Table of density of states near the Fermi level and work function for films with (001) faces

Each row of the table is one of 13 films with (001) faces. The columns give density of states near the Fermi level and work function, calculated with rev-vdW-DF2 and the program CP2K.

| crystal | crystal structure | film | DOS within 0.2 eV of the Fermi level (states/eV per atom) | work function (eV) |
|---|---|---|---|---|
| Cu4SbAs(001) | – | 12 Å, As at the surface | 0.44 | 4.70 |
| ZrTi2N3(001) | Immm | 9.3 Å | 0.37 | 3.65 |
| MoSi2(001) | – | 8 Å, Si at the surface | 0.52 | 4.64 |
| ZrHfN2(001) | I4_1/amd | 6.8 Å | 0.40 | 2.61 |
| WMo2(001) | Fmmm | 20.2 Å | 0.75 | 4.73 |
| HgPbS2(001) | – | 12 Å, Hg at the surface | 0.44 | 5.65 |
| ZrN(001) | rock salt | 11.4 Å | 0.35 | 2.55 |
| VPt2(001) | Immm | 12.6 Å | 1.15 | 5.45 |
| Cu2Sb(001) | – | 12 Å, Sb at the surface | 0.39 | 4.69 |
| Cu4PbSb(001) | – | 12 Å, Pb at the surface | 0.40 | 4.02 |
| Au3Sn8Sb4(001) | – | 10 Å, Sb at the surface | 0.37 | 4.37 |
| AuSn4(001) | – | 10 Å, Sn at the surface | 0.47 | 4.33 |
| MoSiAs(001) | – | 8 Å, As at the surface | 0.83 | 5.14 |

- Look at the column for the work function. Its largest entry, 5.65 eV, is that of HgPbS2(001). Its smallest entry, 2.55 eV, is that of ZrN(001).
- Compare any two crystals in the table. In most cases, the one with the larger work function also has the higher density of states near the Fermi level.
- An exception to the trend: HgPbS2(001) has a larger work function than WMo2(001) (5.65 eV against 4.73 eV), but a lower density of states near the Fermi level (0.44 states/eV per atom against 0.75 states/eV per atom).
- Split the table into two groups. The 3 crystals that contain zirconium have a mean work function of 2.94 eV. The others have a mean of 4.77 eV.
- Compare WMo2(001) and Cu2Sb(001). Their work functions are nearly equal, 4.73 eV and 4.69 eV. Their densities of states near the Fermi level differ clearly, 0.75 states/eV per atom against 0.39 states/eV per atom.